# Computed density and volume per atom of crystals that contain fluorine

For 14 crystals that contain fluorine I ran PBE calculations in the unnamed code. The table gives the resulting density and volume per atom. Unlike the other columns, the mean atomic mass needs no calculation. The formula gives it.

<table>
<tr><th>crystal</th><th>structure</th><th>density (g/cm³)</th><th>mean atomic mass (u)</th><th>volume per atom (Å³)</th></tr>
<tr><td>Cd3F</td><td>R-3c</td><td>7.081</td><td>89.1</td><td>20.9</td></tr>
<tr><td>NaF</td><td>I4/mmm</td><td>2.689</td><td>21.0</td><td>13.0</td></tr>
<tr><td>SeF</td><td>rock salt</td><td>4.624</td><td>49.0</td><td>17.6</td></tr>
<tr><td>SiSeF2</td><td>P6/mmm</td><td>3.423</td><td>36.3</td><td>17.6</td></tr>
<tr><td>Cr4F</td><td>Fmmm</td><td>4.606</td><td>45.4</td><td>16.4</td></tr>
<tr><td>LiF</td><td>I4cm</td><td>1.852</td><td>13.0</td><td>11.6</td></tr>
<tr><td>Cd3AgF</td><td>Cmmm</td><td>6.885</td><td>92.8</td><td>22.4</td></tr>
<tr><td>Si2F3</td><td>R-3m</td><td>2.517</td><td>22.6</td><td>14.9</td></tr>
<tr><td>GeF5</td><td>P6/mmm</td><td>2.584</td><td>27.9</td><td>18.0</td></tr>
<tr><td>CdAgF4</td><td>P4/mmm</td><td>4.302</td><td>49.4</td><td>19.1</td></tr>
<tr><td>V3F</td><td>Cu3Au type</td><td>5.556</td><td>43.0</td><td>12.8</td></tr>
<tr><td>LiF</td><td>P3_121</td><td>2.128</td><td>13.0</td><td>10.1</td></tr>
<tr><td>MoF</td><td>zinc blende</td><td>6.546</td><td>57.5</td><td>14.6</td></tr>
<tr><td>Si2F</td><td>P6/mmm</td><td>2.991</td><td>25.1</td><td>13.9</td></tr>
</table>

The mean atomic mass and the volume per atom tend to rise together in this table. Compare MoF and GeF5. The mean atomic mass of MoF is higher (57.5 u against 27.9 u), but its volume per atom, 14.6 Å³, is smaller than that of GeF5, 18.0 Å³. Crystals that contain cadmium (3 of them) show a mean volume per atom of 20.8 Å³. The others show 14.6 Å³. The volume per atom ranges from 10.1 Å³ for LiF (P3_121) to 22.4 Å³ for Cd3AgF.